# Calculated band gap, density and median optical transition energy of crystals of three elements

This page collects calculated band gap, density and median optical transition energy for 9 crystals of three elements. The calculations used PBEsol as implemented in VASP.

```
crystal	structure	band gap (eV)	density (g/cm³)	median optical transition energy (eV)
SiC2N4	Pn-3m	4.21	1.2	5.927
LiVO3	R-3	2.58	3.7	5.010
ScGa3N4	P-43m	2.36	5.3	6.190
NaNbO3	P4mm	1.69	4.4	5.401
VTlF8	Amm2	1.55	5.0	5.423
ScCuS2	P-4m2	1.27	3.5	3.651
BeGeP2	I-42d	0.74	3.5	4.471
CdSiP2	P-4m2	0.40	4.0	3.988
Cu2SiSe3	Cc	0.31	5.3	3.113
```

The highest median optical transition energy in the table belongs to ScGa3N4 (6.190 eV), the lowest to Cu2SiSe3 (3.113 eV). There is a general tendency for the band gap to be larger in crystals where the median optical transition energy is higher. Compare VTlF8 and LiVO3: the median optical transition energy of VTlF8 is higher (5.423 eV against 5.010 eV), while its band gap of 1.55 eV is smaller than the 2.58 eV of LiVO3.